### Grüneisen parameter, elastic constant C11, basal-plane thermal expansion coefficient at 300 K and entropy at 298 K of crystals of space group I4/mmm: Calculated Values

The Grüneisen parameter, elastic constant C11, basal-plane thermal expansion coefficient at 300 K and entropy at 298 K of 11 crystals of space group I4/mmm were computed in VASP at the PBEsol level and are listed here.

| crystal | Grüneisen parameter at 300 K | C11 (GPa) | basal-plane thermal expansion coefficient at 300 K (×10⁻⁶/K) | entropy at 298 K (J/(K·mol of atoms)) |
|---|---|---|---|---|
| Ba2Hg | 0.93 | 36.66 | 19 | 59.2 |
| K2HgO2 | 1.43 | 43.83 | 38 | 34.6 |
| Cs2HgO2 | 1.54 | 30.16 | 45 | 44.1 |
| Ca2As | 1.61 | 74.56 | 23 | 36.7 |
| ScCu2 | 1.71 | 143.03 | 15 | 33.7 |
| LuAu2 | 2.20 | 155.41 | 13 | 46.6 |
| ZrAu2 | 2.29 | 179.66 | 11 | 42.0 |
| BaCu2Se2 | 2.36 | 121.74 | 28 | 43.7 |
| SrCu2Se2 | 2.40 | 129.07 | 31 | 42.8 |
| Sc3GaN4 | 2.49 | 381.18 | 13 | 18.0 |
| BaO2 | 2.87 | 138.88 | 37 | 30.5 |

Of all entries, BaO2 reaches the largest Grüneisen parameter (2.87) and Ba2Hg the smallest (0.93). The elastic constant C11 and the Grüneisen parameter mostly rise together across the table.

Compare ScCu2 with BaCu2Se2: the elastic constant C11 is 143.03 GPa against 121.74 GPa, while the Grüneisen parameter is 1.71 against 2.36, so ScCu2 has the smaller Grüneisen parameter despite the higher elastic constant C11. For the rest of the table the mean Grüneisen parameter is 2.24, compared with 1.30 for the 3 crystals that contain mercury.